This table collects the density, formation energy and volume per atom of 17 crystals of space group P-4m2 that contain phosphorus. Each value was calculated in UPET 0.3.1 with PET-MAD-S 1.6.

```
crystal     density (g/cm³)  formation energy (eV/atom)  volume per atom (Å³)
Al2PN                  2.79                      -0.922                  14.7
AlBP2                  2.62                      -0.330                  15.8
InBAsP                 5.08                      -0.004                  18.9
Zn2PbP2                6.69                       0.060                  19.8
In2PN                  5.65                      -0.130                  20.2
Mg2PbP2                4.76                      -0.347                  22.2
Al4As3P                3.38                      -0.640                  22.3
ZnSnP2                 4.50                      -0.278                  22.7
GaInP2                 4.47                      -0.421                  22.9
Cd2PbP2                7.04                       0.073                  23.3
Zn2HgSn3P6             5.12                      -0.185                  23.6
AlInAsP                4.24                      -0.504                  24.3
Ga2SbP                 4.99                      -0.300                  24.3
Sn2PbP2                6.69                       0.144                  25.2
In4AsP3                4.93                      -0.373                  26.4
In2AsP                 5.15                      -0.373                  27.0
RbInPbP2               4.26                      -0.159                  36.6
```

The table shows a tendency for the density to be higher in crystals whose formation energy is higher. RbInPbP2 and In2AsP run against this tendency. RbInPbP2 has the higher formation energy of the two (-0.159 eV/atom and -0.373 eV/atom), while its density is lower (4.26 g/cm³ and 5.15 g/cm³). With 7.04 g/cm³, the density of Cd2PbP2 is the highest in the table. That of AlBP2, 2.62 g/cm³, is the lowest.